In this example we consider 7 crystals of space group I4_1md that contain sulfur. For each of them the band gap and lattice parameter a were calculated at the PBEsol level using the unnamed plane-wave code, and the results are collected in the following table.

| crystal | band gap (eV) | a (Å) |
|---|---|---|
| In2S3 | 1.79 | 7.23 |
| Al2S3 | 3.00 | 6.70 |
| In2TeS2 | 1.54 | 7.54 |
| Al2TeS2 | 2.56 | 7.03 |
| Ga2S3 | 2.50 | 6.73 |
| Ga2TeS2 | 1.99 | 7.07 |
| VGeS4 | 0.00 | 7.96 |

Broadly speaking, the lattice parameter a decreases as the band gap increases in this set, so that a larger band gap generally means a smaller lattice parameter a. The tendency does not hold for every pair. Compare Al2TeS2 and Ga2S3: Al2TeS2 has the larger band gap (2.56 eV against 2.50 eV), while its lattice parameter a is larger (7.03 Å against 6.73 Å).

Of the crystals in the table, Al2S3 has the largest band gap, 3.00 eV, and VGeS4 has the smallest, 0.00 eV. In the series Al2S3 3.00 eV, Ga2S3 2.50 eV, In2S3 1.79 eV, a single element is replaced by the next one down its group, and each replacement lowers the band gap.